Calculated maximum shift of a host atom and defect formation energy of boron interstitials

The table lists the maximum shift of a host atom and defect formation energy of 13 boron interstitials, as calculated with PET-MAD-S 1.6 in UPET.

```
crystal  crystal structure                            defect  max. shift of a host atom (Å)  defect formation energy (eV)
Zr3CN2               P-3m1  B interstitial, cell of 25 atoms                          0.493                           3.7
OsB2                  Pmmn  B interstitial, cell of 25 atoms                          0.066                           3.7
WN                 WC type  B interstitial, cell of 37 atoms                          0.749                           2.8
RuB2                  Pmmn  B interstitial, cell of 25 atoms                          0.071                           2.8
BiAs                   R3m  B interstitial, cell of 33 atoms                          0.932                           2.7
TiMoN2               P-3m1  B interstitial, cell of 37 atoms                          0.125                           2.5
TiNbB2                Amm2  B interstitial, cell of 29 atoms                          0.419                           2.5
Li                     fcc  B interstitial, cell of 37 atoms                          0.684                           1.9
AlCu               WC type  B interstitial, cell of 37 atoms                          0.395                           1.7
ZrAs              P6_3/mmc  B interstitial, cell of 33 atoms                          0.188                           1.7
Al4In               I4/mmm  B interstitial, cell of 26 atoms                          0.269                           1.1
MgRh             CsCl type  B interstitial, cell of 33 atoms                          0.535                           0.2
Zr3N2                 R-3c  B interstitial, cell of 31 atoms                          0.126                          -0.3
```

In this set, the defect formation energy and the maximum shift of a host atom appear to be unrelated.

The energies listed are those of neutral defects, with the atoms added or removed taken from or given to the pure elements.